Results for films that contain vanadium: net spin moment per atom and surface energy

In this experiment the net spin moment per atom and surface energy of 11 films that contain vanadium were computed with PBEsol, and VASP was used for all runs. The table collects the results.

| crystal | crystal structure | film | net moment per atom (μB) | surface energy (J/m²) |
|---|---|---|---|---|
| V2CuO6(100) | P-1 | 10.4 Å | 0.1 | 0.42 |
| VSe(10-10) | NiAs type | 15.8 Å | 1.0 | 0.80 |
| NbVO4(010) | P2_1/c | 9.4 Å | 0.3 | 1.00 |
| VF2(001) | rutile | 8.1 Å | 1.0 | 1.09 |
| VCrO4(110) | Cmcm | 9.2 Å | 0.5 | 1.43 |
| VCr2O6(001) | P4_2/mnm | 12.8 Å | 0.6 | 1.57 |
| VCo2Sn(110) | Heusler | 8.4 Å | 0.2 | 1.61 |
| VNiP(110) | half-Heusler | 9.5 Å | 0.5 | 1.62 |
| VMnAs(100) | P4/nmm | 8.9 Å | 0.8 | 1.71 |
| VGe2(0001) | P6_222 | 8.8 Å | 0.3 | 1.76 |
| VPt3(100) | I4/mmm | 5.8 Å | 0.3 | 2.66 |

For this set of crystals, knowing the surface energy says little about the net spin moment per atom.